Calculated density and mean nearest-neighbour distance of crystals of space group Cm

Calculations with PBE in CP2K 2026.2 supply the density and mean nearest-neighbour distance of the 14 crystals of space group Cm shown below. It should be understood that the mean atomic mass follows from the formula and is not a calculated result.

\begin{tabular}{lrrr}
\hline
crystal & density (g/cm³) & mean atomic mass (u) & mean nearest-neighbour distance (Å) \\
\hline
Ca4TeSe3 & 2.855 & 65.6 & 2.8832 \\
Si5Ge3 & 3.437 & 44.8 & 2.3871 \\
Al3Ga2Sb2As2P & 4.173 & 64.5 & 2.4912 \\
CuAgGeS3 & 4.474 & 56.7 & 2.3151 \\
In3SbAsP & 5.126 & 95.4 & 2.6583 \\
CuSn5O6 & 5.330 & 62.8 & 2.1442 \\
Al3BiO6 & 5.343 & 38.6 & 1.8883 \\
CuAgGeSe3 & 5.375 & 80.2 & 2.4612 \\
CuAgGeTe3 & 5.672 & 104.5 & 2.6465 \\
InGe2SbTe5 & 5.715 & 113.3 & 2.8254 \\
CaHf2ZnO4F4 & 6.934 & 50.2 & 2.1098 \\
MoSiGe & 7.464 & 65.6 & 2.6226 \\
TaNbW2S2O6 & 8.330 & 66.8 & 2.0608 \\
Zr2Hf4P5C & 8.532 & 88.6 & 2.4929 \\
\hline
\end{tabular}

The largest mean nearest-neighbour distance in the table belongs to Ca4TeSe3 (2.8832 Å). The smallest is that of Al3BiO6 (1.8883 Å). Crystals with a larger mean nearest-neighbour distance tend, on the whole, to have a higher mean atomic mass as well.

An exception is found in Si5Ge3 and TaNbW2S2O6. The mean nearest-neighbour distance of Si5Ge3 is larger (2.3871 Å against 2.0608 Å), but its mean atomic mass, at 44.8 u, is lower than that of TaNbW2S2O6, at 66.8 u. The same irregularity appears in the comparison of Ca4TeSe3 with Zr2Hf4P5C. Here the mean nearest-neighbour distance of Ca4TeSe3 (2.8832 Å) is larger than that of Zr2Hf4P5C (2.4929 Å), and yet the mean atomic mass of Ca4TeSe3 is lower, 65.6 u against 88.6 u. In the series CuAgGeS3 2.3151 Å, CuAgGeSe3 2.4612 Å, CuAgGeTe3 2.6465 Å, only one element changes, descending one group of the periodic table, and the mean nearest-neighbour distance increases at each step.